### Elastic constant C13, elastic constant C12 and volume per atom of crystals that contain nitrogen

Listed are 8 crystals that contain nitrogen with their elastic constant C13, elastic constant C12 and volume per atom, as calculated with PET-OMat-S in UPET 0.3.1. Unlike the other columns, the mean atomic mass comes from the formula alone.

```
crystal    structure  C13 (GPa)  C12 (GPa)  mean atomic mass (u)  volume per atom (Å³)
RbTiCuN2       P-4m2      23.82       75.6                  45.0                 16.97
Mg6Zn2CN      P4/mmm      41.10       39.7                  30.3                 16.39
Zr2Hf2N3         R3m     108.27      117.9                  83.1                 13.61
HfTaNb2N4       P4mm     160.16      283.7                  75.2                 11.14
TiCrN           P3m1     107.19       83.3                  38.0                 10.94
HfNbCrN3        I4mm     139.21      185.7                  60.9                 10.71
V2CrWN2         P4mm     195.02      187.6                  61.0                 10.53
TiMoN2          R-3m     276.00      236.9                  43.0                  9.84
```

The highest elastic constant C13 is found for TiMoN2 and the lowest elastic constant C13 for RbTiCuN2, at 276.00 GPa and 23.82 GPa. The elastic constant C12 and the elastic constant C13 largely follow each other: a higher elastic constant C12 usually comes with a higher elastic constant C13. Against this tendency, RbTiCuN2 has a higher elastic constant C12 than Mg6Zn2CN (75.6 GPa against 39.7 GPa) and still a lower elastic constant C13 (23.82 GPa against 41.10 GPa). Calculations of this kind do not show whether all of these crystals can be made, and some exist only on paper.